A look at maximum shift of a host atom, defect formation energy and outward shift of the neighbours in point defects in crystals that contain carbon

What follows are the calculated maximum shift of a host atom, defect formation energy and outward shift of the neighbours of 8 point defects in crystals that contain carbon. The method was PBEsol, and the program was the unnamed code.

```
crystal,crystal structure,defect,max. shift of a host atom (Å),defect formation energy (eV),mean outward shift of neighbours (Å)
YC6,P6_3/mmc,"Y vacancy, cell of 41 atoms",0.13,0.294,-0.06
CaC2,I4/mmm,"C vacancy, cell of 47 atoms",0.30,3.010,-0.30
NiCN2,Cmcm,"C-on-Ni antisite, cell of 32 atoms",0.80,2.381,-0.03
Hf3CN2,Immm,"Hf vacancy (site 1 of 2), cell of 29 atoms",0.12,4.217,0.10
Y2CS,R-3m,"C vacancy, cell of 27 atoms",0.13,0.500,0.13
ZnAl3C3,R3m,"C vacancy (next to 3 Al and 3 Zn), cell of 27 atoms",0.24,-1.411,0.23
Si2GeSnC2,I-4m2,"Ge-on-Sn antisite, cell of 30 atoms",0.15,-0.543,-0.15
HfSi7C8,Pm,"C vacancy (site 7 of 8), cell of 31 atoms",0.35,1.678,-0.01
```

At the top of the outward shift of the neighbours scale sits the C vacancy in ZnAl3C3, with 0.23 Å. At the bottom sits the C vacancy in CaC2, with -0.30 Å. There is no clear link between the maximum shift of a host atom and the outward shift of the neighbours in these crystals. These are neutral defects. The energies take the pure elements as the source and sink of atoms.